For 17 crystals of space group C2/m that contain bromine, the density and band gap listed in the table are results of calculations carried out with VASP 6.6.1 at the rev-vdW-DF2 level.

| crystal | density (g/cm³) | band gap (eV) |
|---|---|---|
| CoNiBr4 | 5.20 | 0.000 |
| SnPbBr4 | 5.12 | 2.048 |
| GaTlBr2Cl2 | 5.16 | 1.846 |
| CdSnBr4 | 4.83 | 2.155 |
| InCuBr4 | 5.10 | 0.294 |
| Ni2BrCl3 | 4.09 | 0.513 |
| SiSeBr2 | 4.22 | 0.000 |
| ZrHfBr4Cl2 | 4.77 | 0.000 |
| CuBr2 | 4.97 | 0.000 |
| MnBr2 | 4.54 | 1.490 |
| AlInBr4 | 4.32 | 2.058 |
| AlTlBr4 | 5.13 | 2.474 |
| FeNi2Br6 | 5.09 | 0.000 |
| GaInBr2Cl2 | 4.27 | 1.802 |
| CdNi2Br6 | 5.18 | 0.689 |
| FeNiBr4 | 5.03 | 0.000 |
| CoBr2 | 5.17 | 0.000 |

The 5 crystals that contain nickel have a mean band gap of 0.240 eV, compared with 1.181 eV for the remainder. The densities do not follow the band gaps in any recognisable way across these crystals.